Calculated volume per atom, lattice parameter c and density: crystals of space group P6_3/mmc that contain rhenium

The table lists volume per atom, lattice parameter c and density for 12 crystals of space group P6_3/mmc that contain rhenium, calculated with r2SCAN in VASP. Unlike the other values, the mean atomic mass is not computed. It is derived from the formula.

| crystal | volume per atom (Å³) | mean atomic mass (u) | c (Å) | density (g/cm³) |
|---|---|---|---|---|
| MgReN2 | 9.77 | 59.6 | 10.7156 | 10.14 |
| BeReN2 | 8.28 | 55.8 | 10.1591 | 11.19 |
| Al2Re | 16.31 | 80.1 | 9.0699 | 8.15 |
| Ga2Re | 16.01 | 108.6 | 9.0245 | 11.26 |
| Re | 14.70 | 186.2 | 8.9117 | 21.04 |
| YRe2 | 18.55 | 153.8 | 8.8097 | 13.77 |
| ZrRe2 | 17.34 | 154.5 | 8.6475 | 14.80 |
| HfRe2 | 17.04 | 183.6 | 8.5945 | 17.90 |
| ScRe2 | 17.13 | 139.1 | 8.5617 | 13.48 |
| TiRe2 | 16.10 | 140.1 | 8.3880 | 14.44 |
| ReP2 | 15.70 | 82.7 | 7.6461 | 8.75 |
| ReB2 | 9.11 | 69.3 | 7.4757 | 12.62 |

Re has the highest density in the table (21.04 g/cm³), Al2Re the lowest (8.15 g/cm³). As a tendency, mean atomic mass is higher in crystals whose density is higher. Compare BeReN2 and Al2Re: density 11.19 g/cm³ against 8.15 g/cm³, mean atomic mass 55.8 u against 80.1 u. Here the higher density comes with a mean atomic mass that is lower. Although the atoms of Al2Re are heavier on average, it is the less dense of the two. The reason is its larger volume per atom: 16.31 Å³, compared with 8.28 Å³ for BeReN2. The density of BeReN2 (11.19 g/cm³) is close to that of Ga2Re (11.26 g/cm³). Their mean atomic masses differ clearly: 55.8 u against 108.6 u.